Table: densities for crystals of three elements

For 9 crystals of three elements I calculated the densities with PBEsol, using GPAW 26.7.0, and the following table sets out the results. Unlike the other values, the mean atomic mass follows from the chemical formula and not from the calculations.

| crystal | density (g/cm³) | mean atomic mass (u) |
|---|---|---|
| Li8ICl7 (Fm-3m) | 2.5 | 27 |
| ZrSO (P-4m2) | 4.1 | 46 |
| SiGe3Sn4 (P3m1) | 5.3 | 90 |
| MgIn2S4 (spinel) | 4.1 | 55 |
| ZrCdS3 (R-3c) | 4.6 | 60 |
| Cs3Rb5O4 (Cm) | 3.8 | 74 |
| SiGe4Pb3 (P3m1) | 6.8 | 118 |
| CaHg2Bi2 (P-3m1) | 9.6 | 172 |
| WMoO5 (Amm2) | 6.6 | 51 |

Where the density is higher, the mean atomic mass is mostly higher as well. Not every pair fits. For WMoO5 and Cs3Rb5O4 the density is 6.6 g/cm³ and 3.8 g/cm³, the mean atomic mass 51 u and 74 u, so WMoO5 has the lower mean atomic mass in spite of its higher density. I find Cs3Rb5O4 less dense than WMoO5 even though its atoms are heavier. This follows entirely from the volume per atom, which is 32.5 Å³ for Cs3Rb5O4 and 13.0 Å³ for WMoO5. At one end of the range in density stands CaHg2Bi2 with 9.6 g/cm³, at the other Li8ICl7 with 2.5 g/cm³.